### Calculated estimated Vickers hardness, volume per atom and elastic constant C13 of crystals that contain phosphorus

Below are 19 crystals that contain phosphorus with their estimated Vickers hardness, volume per atom and elastic constant C13. Every value comes from a PBE calculation in GPAW.

```
crystal            estimated Vickers hardness (GPa)  volume per atom (Å³)  C13 (GPa)
In2AsP (P3m1)                                   4.1                 27.84         28
In2AsP (R3m)                                    4.2                 27.81         30
In3AsP2 (P3m1)                                  4.3                 27.28         28
In3AsP2 (I-4m2)                                 4.5                 27.28         44
AlIn2SbP2 (I-4m2)                               4.4                 27.08         43
InP (wurtzite)                                  4.7                 26.28         31
AlIn2P3 (I-4m2)                                 5.4                 24.33         51
Ga3SbP2 (I-4m2)                                 6.1                 23.92         46
Al4SbAsP2 (P-42m)                               6.0                 23.66         50
AlInP2 (P-4m2)                                  5.8                 23.40         54
Ga3As2P (P3m1)                                  6.4                 23.03         32
Al2InP3 (P3m1)                                  6.1                 22.60         39
Al2AsP (R3m)                                    6.5                 22.22         38
Al2GaAsP2 (I-4m2)                               6.8                 21.91         55
Al3AsP2 (I-4m2)                                 6.7                 21.77         57
Al5AsP4 (I-4)                                   6.8                 21.43         59
Al2PN (R3m)                                     8.6                 15.36         60
GaB2P3 (P3m1)                                  12.6                 14.69         56
B2PN (R3m)                                     27.6                  8.88         73
```

- For AlInP2 and Ga3As2P, the volumes per atom almost match at 23.40 Å³ and 23.03 Å³, yet the elastic constants C13 are clearly apart, 54 GPa against 32 GPa.
- In general, the elastic constant C13 is lower where the volume per atom is larger, though not in every case.
- Compare AlIn2P3 with Al2AsP: a larger volume per atom for AlIn2P3 (24.33 Å³ against 22.22 Å³) comes with a higher elastic constant C13 (51 GPa against 38 GPa).
- Another exception: In3AsP2 (I-4m2) has a larger volume per atom than Ga3As2P (27.28 Å³ against 23.03 Å³), yet its elastic constant C13 is higher, 44 GPa compared with 32 GPa.
- For the elastic constant C13, the mean is 39 GPa over the 9 crystals that contain indium and 53 GPa over all others.